# Maximum zone-centre phonon frequency without LO shift and mean nearest-neighbour distance of crystals of three elements

For 9 crystals of three elements we calculated maximum zone-centre phonon frequency without LO shift and mean nearest-neighbour distance with SevenNet-l3i5, using SevenNet, and collected the results in the table. The mean atomic mass needs no calculation, since the formula already fixes it.

| crystal | structure | mean atomic mass (u) | max. phonon at Γ, no LO shift (cm⁻¹) | mean nearest-neighbour distance (Å) |
|---|---|---|---|---|
| NbP2O6 | Pbca | 27.9 | 991.3 | 1.7151 |
| MgSnO3 | R-3 | 38.2 | 607.3 | 2.0662 |
| Ge2SnO6 | C222 | 40.0 | 958.1 | 1.7700 |
| Zr4Ni3P8 | P-4m2 | 52.6 | 361.3 | 2.4521 |
| Mo3SiC2 | P6_3/mmc | 56.7 | 494.4 | 2.2200 |
| TiPdSi | F222 | 60.8 | 325.2 | 2.6460 |
| SrHfO3 | R3m | 62.8 | 558.9 | 2.2178 |
| Ni3Pd3Sn2 | Pmm2 | 91.6 | 221.9 | 2.7004 |
| Sr4Bi2O | I4/mmm | 112.1 | 278.4 | 2.9135 |

Crystals with a larger mean nearest-neighbour distance mostly have a lower maximum zone-centre phonon frequency without LO shift. Sr4Bi2O and Ni3Pd3Sn2 go against this. The mean nearest-neighbour distance is 2.9135 Å for Sr4Bi2O and 2.7004 Å for Ni3Pd3Sn2, while the maximum zone-centre phonon frequency without LO shift is 278.4 cm⁻¹ for Sr4Bi2O and 221.9 cm⁻¹ for Ni3Pd3Sn2, so Sr4Bi2O has the higher maximum zone-centre phonon frequency without LO shift despite its larger mean nearest-neighbour distance.